For 15 films with (111) faces, net spin moment per atom and mean nearest-neighbour distance were calculated with PBEsol in Quantum ESPRESSO 7.5. The table sums up what came out.

<table>
<tr><th>crystal</th><th>crystal structure</th><th>film</th><th>net moment per atom (μB)</th><th>mean nearest-neighbour distance (Å)</th></tr>
<tr><td>Co(111)</td><td>fcc</td><td>10.0 Å</td><td>1.71</td><td>2.4162</td></tr>
<tr><td>CuRu3(111)</td><td>Cu3Au type</td><td>6.5 Å</td><td>0.23</td><td>2.5962</td></tr>
<tr><td>Mn2Co3Ni3(111)</td><td>–</td><td>8 Å, Co at the surface</td><td>1.68</td><td>2.4554</td></tr>
<tr><td>CrAu3(111)</td><td>Cu3Au type</td><td>9.3 Å</td><td>1.10</td><td>2.8230</td></tr>
<tr><td>FeNi3(111)</td><td>–</td><td>8 Å, Ni at the surface</td><td>1.21</td><td>2.4174</td></tr>
<tr><td>Cr6Co(111)</td><td>–</td><td>11 Å, Co at the surface</td><td>0.19</td><td>2.3474</td></tr>
<tr><td>Ti4V2Ni3(111)</td><td>–</td><td>10 Å, V at the surface</td><td>0.52</td><td>2.4406</td></tr>
<tr><td>Fe(111)</td><td>bcc</td><td>8.9 Å</td><td>2.40</td><td>2.3550</td></tr>
<tr><td>Co2Ru3(111)</td><td>–</td><td>11 Å, Co at the surface</td><td>0.72</td><td>2.5417</td></tr>
<tr><td>TiCo3(111)</td><td>Cu3Au type</td><td>8.2 Å</td><td>0.74</td><td>2.4547</td></tr>
<tr><td>K2MoCl6(111)</td><td>Fm-3m</td><td>5.6 Å</td><td>0.22</td><td>2.5535</td></tr>
<tr><td>Fe2Au(111)</td><td>–</td><td>7 Å, Fe at the surface</td><td>2.02</td><td>2.6910</td></tr>
<tr><td>AlCo3(111)</td><td>Cu3Au type</td><td>6.1 Å</td><td>1.09</td><td>2.4550</td></tr>
<tr><td>CoAu(111)</td><td>–</td><td>8 Å, Au at the surface</td><td>0.84</td><td>2.4046</td></tr>
<tr><td>MnPt3(111)</td><td>Cu3Au type</td><td>8.9 Å</td><td>1.10</td><td>2.6970</td></tr>
</table>

We could not find any clear link between net spin moment per atom and mean nearest-neighbour distance in these results. The 3 crystals that contain iron have a mean net spin moment per atom of 1.88 μB, against 0.84 μB for the rest.